**Calculated lattice parameter b, volume per atom and density of crystals of space group Pm that contain sulfur**

We report the lattice parameter b, volume per atom and density of 17 crystals of space group Pm that contain sulfur. The values were obtained from PET-OMAD-S+D3(BJ) calculations in UPET 0.3.1. The mean atomic mass in the table is not a result of the calculations. It follows directly from the chemical formula.

```
crystal,mean atomic mass (u),b (Å),volume per atom (Å³),density (g/cm³)
WMoS4,68,3.11,16.318,6.9
W2Mo2SeS7,72,3.13,16.710,7.1
W4Se3S5,94,3.16,17.367,9.0
WMo3Se4S4,76,3.17,17.602,7.2
Mo4TeSe4S3,77,3.21,18.227,7.0
W4Se7S,110,3.22,18.556,9.8
W2Mo2Te5SeS2,112,3.33,20.886,8.9
ZrHf3Pb4S12,92,3.67,21.331,7.2
Zr3HfPb4S12,83,3.69,21.377,6.5
Mg3Zn5S8,41,3.82,19.846,3.4
MgZn2CdS4,49,3.87,20.733,4.0
Mg3Zn2Cd3S8,50,3.95,21.801,3.8
ZnCdSeS,72,3.98,22.723,5.3
Mg3ZnCd4S8,53,3.99,22.513,3.9
Bi4Sb4Te6Se3S3,121,4.11,27.419,7.3
Bi4Sb4Te6Se5S,126,4.13,27.899,7.5
Cd2Hg2Te3S,130,4.43,30.725,7.0
```

Cd2Hg2Te3S shows the largest lattice parameter b, 4.43 Å. At the other end, WMoS4 has the smallest lattice parameter b, 3.11 Å. In most cases, the crystals with the larger volume per atom also have the larger lattice parameter b. A departure from this pattern appears for W2Mo2Te5SeS2 and Mg3Zn5S8. The volume per atom is larger for W2Mo2Te5SeS2 (20.886 Å³) than for Mg3Zn5S8 (19.846 Å³), yet the lattice parameter b is smaller for W2Mo2Te5SeS2 (3.33 Å) than for Mg3Zn5S8 (3.82 Å).